For 11 zinc-doped crystals, the substitution energy, change in volume per atom and distance to the site's neighbours were calculated with PET-OMat-S, using UPET, and the results are collected in the table.

```
crystal    crystal structure                      defect  substitution energy (eV)  change in volume (%)  mean distance to neighbours (Å)
SiC                 wurtzite  Zn-doped, cell of 36 atoms                     4.021                 1.228                           2.0507
ScAl2GaN4               P3m1  Zn-doped, cell of 32 atoms                     3.646                 1.022                           2.0678
Li2O            antifluorite  Zn-doped, cell of 24 atoms                     3.633                 6.290                           2.1118
GaInP2                  P3m1  Zn-doped, cell of 36 atoms                     0.190                -1.546                           2.3769
Co2B                  I4/mcm  Zn-doped, cell of 24 atoms                     0.660                 1.097                           2.4995
Ge                  P4_32_12  Zn-doped, cell of 48 atoms                     0.793                 0.163                           2.5084
Al2SbAs                  R3m  Zn-doped, cell of 32 atoms                     0.474                -0.103                           2.5665
NaCu2            cubic Laves  Zn-doped, cell of 24 atoms                    -0.270                 1.300                           2.5696
Ru                       fcc  Zn-doped, cell of 27 atoms                     0.129                 0.179                           2.7383
In3Ag5                 P-3m1  Zn-doped, cell of 32 atoms                    -0.133                -0.432                           2.9650
Ta2GaC              P6_3/mmc  Zn-doped, cell of 32 atoms                     0.523                 0.068                           2.9879
```

The substitution energy and the distance to the site's neighbours move mostly in opposite directions: a higher substitution energy usually goes with a smaller distance to the site's neighbours. The tendency does not hold for Zn-doped Ta2GaC compared with Zn-doped NaCu2. With 0.523 eV its substitution energy is higher than the -0.270 eV of Zn-doped NaCu2, while its distance to the site's neighbours of 2.9879 Å is larger than 2.5696 Å. The substitution energy spans from -0.270 eV for Zn-doped NaCu2 to 4.021 eV for Zn-doped SiC. The energies listed are for neutral defects, where atoms are exchanged with the pure elements.